Each row holds one of 16 crystals of space group P4_2nm that contain fluorine, with its lattice parameter c and maximum atomic spin moment as calculated by PBE+U in VASP 6.6.1. Calculations of this kind cannot tell whether every crystal here can be made. Some of them exist only on paper.

| crystal | c (Å) | max. spin moment of an atom (μB) |
|---|---|---|
| MnAlAgF6 | 9.679 | 4.7 |
| NaVMnF6 | 9.884 | 4.7 |
| NaMnPdF6 | 10.199 | 4.6 |
| MnCuAgF6 | 9.931 | 4.4 |
| MnNiAgF6 | 9.941 | 4.3 |
| FeAgRhF6 | 10.036 | 3.8 |
| MgCrHgF6 | 10.317 | 3.8 |
| LiCo2F6 | 9.308 | 3.2 |
| NaCoNiF6 | 9.488 | 3.2 |
| CoNiAgF6 | 9.924 | 2.9 |
| LiCrCuF6 | 9.366 | 2.9 |
| CoCuAgF6 | 9.945 | 2.9 |
| TlCoRhF6 | 9.956 | 2.8 |
| ZnCoNiF6 | 9.503 | 2.8 |
| CoNiCuF6 | 9.629 | 2.8 |
| VTlCdF6 | 10.451 | 1.9 |

VTlCdF6 has the largest lattice parameter c in the table, at 10.451 Å, and LiCo2F6 has the smallest, at 9.308 Å. Across these crystals, the maximum atomic spin moment and the lattice parameter c do not relate in any obvious pattern.